The following table contains volume per atom, effective electron mass, minimum direct gap and effective hole mass for 6 crystals of space group P-3m1 that contain chlorine. The values were calculated with Quantum ESPRESSO at the PBE level.

| crystal | volume per atom (Å³) | electron mass (mₑ) | minimum direct gap (eV) | hole mass (mₑ) |
|---|---|---|---|---|
| Na3ICl2 | 26.9 | 0.4 | 2.955 | 0.79 |
| Ca2PbCl6 | 26.8 | 0.9 | 4.165 | 1.33 |
| K2ZrWCl6 | 26.3 | 0.1 | 0.527 | 0.29 |
| KTlCl2 | 33.5 | 0.5 | 3.703 | 1.35 |
| Na2ZrWCl6 | 26.0 | 0.1 | 0.502 | 0.25 |
| Rb2ZrWCl6 | 27.5 | 0.1 | 0.513 | 1.07 |

Of all entries, the minimum direct gap is largest for Ca2PbCl6 (4.165 eV) and smallest for Na2ZrWCl6 (0.502 eV). The minimum direct gap is mostly larger where the effective electron mass is larger. The volumes calculated with PBE are as a rule slightly larger than measured, which makes the densities slightly too low.